Table of density of states near the Fermi level and Fermi velocity for crystals with the Heusler structure

For 11 crystals with the Heusler structure, density of states near the Fermi level and Fermi velocity were calculated with PW91 using FLEUR MaX-R8.1. The results are given below. The crystal structures were relaxed beforehand with PBE. The mean atomic mass is not a calculated result. It follows directly from the chemical formula.

\begin{tabular}{lrrr}
\hline
crystal & DOS within 0.2 eV of the Fermi level (states/eV per atom) & mean Fermi velocity (×10⁵ m/s) & mean atomic mass (u) \\
\hline
Li2MgSn & 0.24 & 7.937 & 39 \\
Li2CuSn & 0.30 & 10.240 & 49 \\
YInCu2 & 0.36 & 6.768 & 83 \\
CaInAu2 & 0.38 & 9.356 & 137 \\
ScInCu2 & 0.38 & 6.029 & 72 \\
Al2CoIr & 0.42 & 3.382 & 76 \\
LuInAu2 & 0.42 & 9.032 & 171 \\
YInAu2 & 0.43 & 8.321 & 149 \\
MnInNi2 & 0.69 & 4.660 & 72 \\
VCo2Ge & 0.88 & 1.825 & 60 \\
AlRu2Mo & 0.96 & 2.401 & 81 \\
\hline
\end{tabular}

Crystals with a higher density of states near the Fermi level mostly have a lower Fermi velocity. Compare CaInAu2 (density of states near the Fermi level 0.38 states/eV per atom, Fermi velocity 9.356 ×10⁵ m/s) with Li2MgSn (density of states near the Fermi level 0.24 states/eV per atom, Fermi velocity 7.937 ×10⁵ m/s). Here the crystal with the higher density of states near the Fermi level has the higher Fermi velocity. LuInAu2 and YInCu2 also run counter to the tendency. Of the two, LuInAu2 has the higher density of states near the Fermi level (0.42 states/eV per atom versus 0.36 states/eV per atom), while its Fermi velocity is higher (9.032 ×10⁵ m/s versus 6.768 ×10⁵ m/s).